# Computed mean nearest-neighbour distance, maximum zone-centre phonon frequency without LO shift and bulk modulus for crystals of space group P-6m2

This table covers 8 crystals of space group P-6m2. Its columns give the mean nearest-neighbour distance, maximum zone-centre phonon frequency without LO shift and bulk modulus, computed with PBE using VASP 6.6.1.

| crystal | mean nearest-neighbour distance (Å) | max. phonon at Γ, no LO shift (cm⁻¹) | bulk modulus (GPa) |
|---|---|---|---|
| Tl3I2Br | 3.4829 | 88 | 14.27 |
| Tl3BrCl2 | 3.2860 | 152 | 17.29 |
| Na6BiSb | 3.1545 | 188 | 17.95 |
| Y2Te2S | 2.9108 | 320 | 47.39 |
| ZrWSi2 | 2.4707 | 450 | 146.66 |
| ZrHfN2 | 2.2784 | 631 | 254.83 |
| Zr3MoN4 | 2.2391 | 592 | 262.27 |
| LuGaIn2O6 | 2.0874 | 656 | 151.50 |

Now compare the mean nearest-neighbour distance with the maximum zone-centre phonon frequency without LO shift. Crystals whose mean nearest-neighbour distance is larger mostly have a lower maximum zone-centre phonon frequency without LO shift. This is a tendency, not a strict rule. Not every pair follows this. For ZrHfN2, the mean nearest-neighbour distance is 2.2784 Å, above the 2.2391 Å of Zr3MoN4. But the maximum zone-centre phonon frequency without LO shift of ZrHfN2 is 631 cm⁻¹, which is higher than the 592 cm⁻¹ of Zr3MoN4. In the table, Tl3I2Br has the largest mean nearest-neighbour distance. That value is 3.4829 Å. At the other end sits LuGaIn2O6, with 2.0874 Å.